# Crystals that contain tantalum and their mean nearest-neighbour distance and density

The mean nearest-neighbour distance and density given here for 14 crystals that contain tantalum are calculated values, obtained with PBE in VASP. The column of mean atomic mass is taken from the formulae and does not depend on the calculations. It cannot be concluded from these calculations that all of the crystals can be made. Some exist only on paper.

```
crystal     structure  mean atomic mass (u)  mean nearest-neighbour distance (Å)  density (g/cm³)
TaMo3N4         P-3m1                 65.60                                2.177           10.569
Ta3Nb3C2N4         Pm                 75.13                                2.100           10.585
TaMoN2           Imm2                 76.23                                2.190           11.967
TaW         CsCl type                182.39                                2.809           17.757
TaW              Cmmm                182.39                                2.791           17.772
ZrTaC2           Pmmm                 74.05                                2.263            9.621
Ba2TaFeO6      P4/mmm                 60.74                                2.164            7.258
TaNbB2           Amm2                 73.87                                2.152           10.695
Ta3VO10          Amm2                 53.84                                1.838            5.315
Ta4NbC5          R-3m                 87.68                                2.236           12.956
Ta2Nb4CN2          C2                 85.95                                2.171           10.428
TaPb2BiO6      P4/mmm                 90.03                                2.243            9.506
HfTaNb2C4       P-6m2                 74.16                                2.161            9.070
TaNbO5           Amm2                 50.55                                1.940            5.951
```

A general tendency is observed for the mean nearest-neighbour distance and the mean atomic mass to rise together. An exception is formed by TaMo3N4 and Ta3Nb3C2N4: TaMo3N4 has the larger mean nearest-neighbour distance (2.177 Å against 2.100 Å), yet its mean atomic mass is lower (65.60 u against 75.13 u). Values of mean nearest-neighbour distance extend from 1.838 Å, calculated for Ta3VO10, up to 2.809 Å, calculated for TaW (CsCl type).